## Crystals with the cubic perovskite structure: band gap and lattice parameter a

Using VASP 6.6.1 at the SG4 level, the band gap and lattice parameter a were obtained for 8 crystals with the cubic perovskite structure. They are listed below.

| crystal | band gap (eV) | a (Å) |
|---|---|---|
| SrGeO3 | 0.21 | 3.81 |
| BaPbO3 | 0.00 | 4.29 |
| SrSiO3 | 2.86 | 3.65 |
| SrSnO3 | 1.32 | 4.06 |
| BaSnO3 | 0.86 | 4.12 |
| BaZrO3 | 3.18 | 4.18 |
| BaGeO3 | 0.00 | 3.91 |
| CaGeO3 | 0.87 | 3.74 |

Across this table, the lattice parameter a gives no clear guide to the band gap.